I calculated the maximum gap near the Fermi level and maximum atomic spin moment of 12 point defects in crystals that contain oxygen with SCAN. The program used was VASP. The results are collected in the table. The atomic positions and cells were relaxed with r2SCAN beforehand.

```
crystal     crystal structure                                      defect  max. gap near the Fermi level (eV)  max. spin moment of an atom (μB)
LaYTa2O8                   C2                  Zr-doped, cell of 24 atoms                                4.40                              0.20
LuYTa2O8                   C2                  Hf-doped, cell of 24 atoms                                4.36                              0.23
LiIO3                    P6_3                   W-doped, cell of 30 atoms                                3.62                              0.21
Li2ZrTeO6                  R3  Li vacancy (site 1 of 2), cell of 39 atoms                                3.57                              0.11
SnSiO4                 C222_1                  Bi-doped, cell of 24 atoms                                2.00                              0.28
InBO3                    R-3c                                     16.7% N                                1.60                              0.62
Ta2NbSbO10                 Cm                                        5% N                                1.38                              0.58
SiGe3O8                   R-3                  Sb-doped, cell of 24 atoms                                1.17                              0.30
TiO2                   rutile                                    12.5% Br                                0.93                              0.39
Ta3NbN4O4                  Cm                                       25% C                                0.85                              0.33
MgZn2O3                  Imm2                                      25% Mn                                0.64                              4.42
Cd2SnO4                  Pbam                Sn vacancy, cell of 27 atoms                                0.23                              0.72
```

The maximum atomic spin moment and the maximum gap near the Fermi level seem to move in opposite directions. There may be exceptions to this. Comparing InBO3 with 16.7% N and Ta3NbN4O4 with 25% C shows an exception. The maximum atomic spin moment is larger for InBO3 with 16.7% N (0.62 μB) than for Ta3NbN4O4 with 25% C (0.33 μB). The maximum gap near the Fermi level, however, is larger for InBO3 with 16.7% N (1.60 eV) than for Ta3NbN4O4 with 25% C (0.85 eV).